The table lists 12 crystals of three elements with their transverse speed of sound, minimum optical phonon frequency and maximum zone-centre phonon frequency without LO shift. We calculate all values with PET-OMat-S in UPET.

| crystal | structure | transverse speed of sound (km/s) | min. optical phonon at Γ (cm⁻¹) | max. phonon at Γ, no LO shift (cm⁻¹) |
|---|---|---|---|---|
| CrW2O9 | P4/mmm | 4.4 | −235.15 | 866.45 |
| Cu6SeS5 | Cm | 2.1 | 17.98 | 425.81 |
| LaGa5Fe | P4/mmm | 2.7 | 53.33 | 233.27 |
| ZrPd7As2 | I4/mmm | 2.0 | 63.29 | 204.40 |
| Ni3Ru2Si10 | I4/mmm | 2.6 | 70.33 | 380.14 |
| TiAl2Ni | Pmc2_1 | 2.6 | 90.80 | 402.11 |
| HfNbN2 | P-3m1 | 3.7 | 96.08 | 648.03 |
| MoSnO4 | I4_1md | 3.4 | 123.89 | 694.28 |
| AlFe6Si | R-3m | 3.2 | 140.51 | 370.72 |
| Ti2MnFe | P4/mmm | 3.4 | 152.44 | 335.22 |
| Ti3CdN | Pm-3m | 3.4 | 163.32 | 600.33 |
| Sc4CN3 | Pm-3m | 5.3 | 235.25 | 510.97 |

Crystals with a higher maximum zone-centre phonon frequency without LO shift mostly have a higher transverse speed of sound as well. An exception is Cu6SeS5 against Ti2MnFe: Cu6SeS5 has the higher maximum zone-centre phonon frequency without LO shift of the two (425.81 cm⁻¹ against 335.22 cm⁻¹), yet its transverse speed of sound of 2.1 km/s is lower than that of Ti2MnFe (3.4 km/s). The transverse speed of sound ranges from 2.0 km/s for ZrPd7As2 to 5.3 km/s for Sc4CN3. The mean transverse speed of sound is 4.1 km/s for the 3 crystals that contain nitrogen and 2.9 km/s for all others.

A negative entry here does not describe a real negative frequency. It represents an imaginary frequency. When one appears, the structure is not stable in this form.